We calculated the mean nearest-neighbour distance, formation energy and density of 10 crystals that contain lanthanum with PBEsol in Quantum ESPRESSO and list the results below.

| crystal | structure | mean nearest-neighbour distance (Å) | formation energy (eV/atom) | density (g/cm³) |
|---|---|---|---|---|
| CaLa2FeO6 | R-3 | 2.017 | -2.78 | 6.193 |
| La2HfCoO6 | P4/mmm | 2.081 | -2.90 | 8.171 |
| SrLa2Cu2O6 | I4/mmm | 2.117 | -2.35 | 6.791 |
| Ba2LaTaO6 | C2/m | 2.169 | -3.17 | 7.237 |
| La2O3 | P6/mmm | 2.437 | -3.23 | 4.854 |
| La2Zn3Ni4Ge3 | P6/mmm | 2.590 | -0.44 | 8.029 |
| LaYTi2Se6 | Fm-3m | 2.637 | -1.18 | 5.730 |
| LaCoPb2 | Cmcm | 2.725 | -0.21 | 10.379 |
| La2Zn6Sn3 | P-62m | 2.733 | -0.38 | 7.303 |
| LaPdPb2 | P4/mmm | 3.266 | -0.44 | 10.920 |

Among these crystals, the formation energy is highest for LaCoPb2 (-0.21 eV/atom) and lowest for La2O3 (-3.23 eV/atom). Crystals with a higher formation energy tend to have a larger mean nearest-neighbour distance as well. One departure from this trend concerns CaLa2FeO6 and La2O3. Although the formation energy of CaLa2FeO6 is higher (-2.78 eV/atom versus -3.23 eV/atom), its mean nearest-neighbour distance is smaller (2.017 Å versus 2.437 Å). The same irregularity appears for LaCoPb2 relative to LaPdPb2: a higher formation energy of -0.21 eV/atom, compared with -0.44 eV/atom, goes with a smaller mean nearest-neighbour distance of 2.725 Å, compared with 3.266 Å. The 5 crystals that contain oxygen have a mean formation energy of -2.89 eV/atom, the others one of -0.53 eV/atom.